## Formation energies of selected crystals that contain tin

The table below lists formation energies for 17 crystals that contain tin, calculated with PBEsol in VASP. Note on the mass column: it is determined by the formula and involves no calculation.

| crystal | formation energy (eV/atom) | mean atomic mass (u) |
|---|---|---|
| InAu2Pd3Sn2 (Pmm2) | -0.302 | 133.18 |
| AuPdSn4Sb4 (C222) | -0.112 | 126.53 |
| Cd3Ag3Sn2 (Pmm2) | 0.024 | 112.28 |
| Sr4AlIn3Sn4 (P3m1) | -0.529 | 99.73 |
| Nb3Sn (Pm-3n) | -0.221 | 99.36 |
| ScPdSn (half-Heusler) | -0.847 | 90.03 |
| BaSn2P2 (I4/mmm) | -0.275 | 87.34 |
| Ge3Sn (Fm-3m) | 0.246 | 84.15 |
| Ge5Sn2C (Pm) | 0.528 | 76.57 |
| GeSnS2 (Cmc2_1) | -0.354 | 63.86 |
| ZrHfSn2O6 (Fm-3m) | -2.471 | 60.31 |
| Si10GeSn5 (P2) | 0.121 | 59.19 |
| Zn2Sn2C3 (R3m) | 0.876 | 57.74 |
| Si3Sn (P1) | 0.184 | 50.74 |
| SnAsO4 (I-4m2) | -1.331 | 42.94 |
| Mg2Zn4CdSnO8 (P1) | -1.650 | 41.83 |
| Si6GeSn2C7 (P3m1) | 0.236 | 35.16 |

The highest formation energy in the table belongs to Zn2Sn2C3 (0.876 eV/atom), the lowest to ZrHfSn2O6 (-2.471 eV/atom). Sorted by formation energy, the mean atomic mass values are scattered without a clear pattern. The 3 crystals that contain oxygen have a mean formation energy of -1.817 eV/atom, the rest a mean of -0.030 eV/atom.